The following table gives the volume per atom and density for 15 crystals that contain boron. These values come from PET-OMAD-S calculations carried out in UPET 0.3.1. The mean atomic mass is not a calculated result but follows directly from the chemical formula.

```
crystal           volume per atom (Å³)  mean atomic mass (u)  density (g/cm³)
In2BSbAs2 (Imm2)                24.192                 85.34             5.86
AlB3Sb4 (P-43m)                 20.531                 68.31             5.52
InBAsP (R3m)                    17.905                 57.88             5.37
In5BN6 (Cm)                     13.763                 55.75             6.73
Ni6Si2B (P-62m)                  9.965                 46.57             7.76
GaBSbN3 (P3m1)                  10.958                 40.72             6.17
NbSi2B (R3m)                    13.485                 39.97             4.92
Al3Ga2BP6 (P3m1)                18.842                 34.75             3.06
CuBS2 (I-42d)                   13.753                 34.62             4.18
Al2GaInBN5 (R3m)                10.693                 31.94             4.96
ScGa2BN4 (Pm)                   10.402                 31.41             5.01
InB2N3 (P3m1)                    8.698                 29.74             5.68
Al2RuB6 (R-3m)                   8.374                 24.43             4.84
B2O3 (P3_121)                    9.108                 13.92             2.54
Si2B13 (R-3m)                    9.001                 13.11             2.42
```

Crystals with a higher mean atomic mass tend to have a larger volume per atom as well. Compared with CuBS2, Ni6Si2B has a higher mean atomic mass (46.57 u against 34.62 u) but a smaller volume per atom (9.965 Å³ against 13.753 Å³), contrary to the trend. For the 3 crystals that contain antimony, the mean volume per atom is 18.560 Å³. The remaining crystals average 11.999 Å³. The volume per atom is largest for In2BSbAs2 (24.192 Å³) and smallest for Al2RuB6 (8.374 Å³).